Results for gold-doped crystals: maximum gap near the Fermi level and change in volume per atom

Below you will find maximum gap near the Fermi level and change in volume per atom of 6 gold-doped crystals. The numbers come from r2SCAN calculations run in the unnamed plane-wave code.

| crystal | crystal structure | defect | max. gap near the Fermi level (eV) | change in volume (%) |
|---|---|---|---|---|
| ZnS | R3m | Au-doped, cell of 30 atoms | 2.1 | 0.83 |
| Nb2O5 | C2/c | Au-doped, cell of 42 atoms | 1.7 | -0.73 |
| CdS | R3m | Au-doped, −0.75% biaxial strain in the (111) plane, cell of 32 atoms | 1.1 | -0.37 |
| SrTiO3 | I4/mcm | Au-doped, cell of 40 atoms | 0.8 | 1.35 |
| ZnCd3Te2S2 | Cmm2 | Au-doped, cell of 32 atoms | 0.8 | 0.42 |
| MgZn2Hg2Te5 | I-4m2 | Au-doped, cell of 50 atoms | 0.6 | -0.58 |

There is no obvious pattern connecting maximum gap near the Fermi level with change in volume per atom in the table. The change in volume per atom is largest for Au-doped SrTiO3, at 1.35 %, and smallest for Au-doped Nb2O5, at -0.73 %.